### Crystals that contain tellurium: formation energy, density and volume per atom

We run PBE calculations in the unnamed plane-wave code on 9 crystals that contain tellurium and collect their formation energy, density and volume per atom in the table below. We don't compute the mean atomic mass. It follows directly from the chemical formula.

| crystal | structure | formation energy (eV/atom) | mean atomic mass (u) | density (g/cm³) | volume per atom (Å³) |
|---|---|---|---|---|---|
| Zn4Cd4TeSe3S4 | Pm | -0.6386 | 75.24 | 4.92 | 25.39 |
| Mg2Cd4TeS5 | P3m1 | -0.8145 | 65.51 | 4.08 | 26.68 |
| CdTe | rock salt | -0.2833 | 120.00 | 6.94 | 28.73 |
| CaZrAg2Te4 | Cmm2 | -0.7195 | 107.18 | 6.14 | 28.98 |
| GaIn2Te2S2 | Pm | -0.3271 | 88.38 | 4.82 | 30.47 |
| GeSn3Te4 | Pm-3m | -0.2132 | 117.39 | 6.18 | 31.56 |
| GaAuGeTe4 | I-4 | -0.1672 | 121.39 | 6.33 | 31.84 |
| Mg4Te3Se | P3m1 | -0.9597 | 69.87 | 3.57 | 32.48 |
| ZnCd3Hg2Te6 | P3m1 | -0.3463 | 130.78 | 6.15 | 35.32 |

If we compare any two crystals, the one with the higher density most often has the higher mean atomic mass as well. One exception shows up with CdTe and ZnCd3Hg2Te6: CdTe has the higher density (6.94 g/cm³ against 6.15 g/cm³), and still its mean atomic mass is lower, 120.00 u against 130.78 u. ZnCd3Hg2Te6 loses on density to CdTe despite its heavier atoms, because they are spread out more (35.32 Å³ per atom against 28.73 Å³). Density is mean atomic mass divided by volume per atom, and here the volume wins. The 3 crystals that contain sulfur have a mean density of 4.61 g/cm³, and the others have one of 5.88 g/cm³.